Data on crystals of space group C2/m that contain antimony: density, mean nearest-neighbour distance and formation energy

This table collects calculated density, mean nearest-neighbour distance and formation energy for 9 crystals of space group C2/m that contain antimony, obtained with WC as implemented in SIESTA. Unlike the other columns, the mean atomic mass follows from the formula alone and was not calculated.

```
crystal     density (g/cm³)  mean nearest-neighbour distance (Å)  formation energy (eV/atom)  mean atomic mass (u)
BiSb6                 7.421                               3.0913                        0.03                   134
Ni3Sb4                8.465                               2.5963                       -0.07                    95
TaSb2                10.409                               2.8572                       -0.13                   141
Ni2PdSb4              8.533                               2.6441                       -0.14                   102
NbSb2                 8.195                               2.8625                       -0.27                   112
Pd3Sb4                8.897                               2.7393                       -0.32                   115
Cs4NiPdSb4            5.373                               2.9559                       -0.48                   118
PbSbS2Br              5.593                               2.7526                       -0.58                    95
Ba2LaSbO6             6.481                               2.2038                       -2.72                    63
```

In general, a higher mean atomic mass goes with a larger mean nearest-neighbour distance in this table, though not in every case. One case against the tendency: TaSb2, with a higher mean atomic mass than Cs4NiPdSb4 (141 u against 118 u), has a mean nearest-neighbour distance of 2.8572 Å, which is smaller than the 2.9559 Å of Cs4NiPdSb4. At 3.0913 Å, the mean nearest-neighbour distance of BiSb6 is the largest in the table, while Ba2LaSbO6 has the smallest, 2.2038 Å.